Results for films that contain lanthanum: mean nearest-neighbour distance, band gap and electron affinity

This table gives calculated values, not measured ones: the mean nearest-neighbour distance, band gap and electron affinity of 10 films that contain lanthanum, obtained with PBE in VASP.

```
crystal           crystal structure    film  mean nearest-neighbour distance (Å)  band gap (eV)  electron affinity (eV)
LaBO3(010)                   P2_1/m  10.3 Å                                1.576          3.780                   2.605
LaNbSi2O8(100)                I-4m2  10.4 Å                                1.738          2.373                   4.524
NaLaTi2O6(100)                I-42m   8.2 Å                                1.997          2.284                   3.921
LaTaN2F2(110)                Cmc2_1   7.5 Å                                2.007          2.721                   2.237
LaLuO3(010)                  P2_1/m   7.5 Å                                2.180          2.933                   1.416
La2S2O(010)                    Pnma   4.1 Å                                2.488          2.743                   2.501
La2ZnP2Te(11-20)              P-6m2   6.9 Å                                2.582          0.776                   3.262
LaLuS3(100)                  P2_1/m  13.7 Å                                2.694          2.186                   3.387
La2SnS5(100)                   Pbam   4.0 Å                                2.728          1.281                   4.958
LaYSb2(11-20)                  R-3m   4.5 Å                                3.009          0.688                   3.466
```

The largest band gap belongs to LaBO3(010) (3.780 eV), the smallest to LaYSb2(11-20) (0.688 eV). In general, the mean nearest-neighbour distance falls as the band gap rises, although not in every case.

LaLuO3(010) departs from this tendency: its band gap is larger than that of LaNbSi2O8(100) (2.933 eV against 2.373 eV), yet its mean nearest-neighbour distance is larger (2.180 Å against 1.738 Å). The comparison of La2S2O(010) with NaLaTi2O6(100) gives another counterexample. Although La2S2O(010) has the larger band gap of the two (2.743 eV against 2.284 eV), its mean nearest-neighbour distance is larger than that of NaLaTi2O6(100), at 2.488 Å against 1.997 Å. For the 5 crystals that contain oxygen, the mean band gap comes to 2.823 eV. The remaining crystals average 1.530 eV.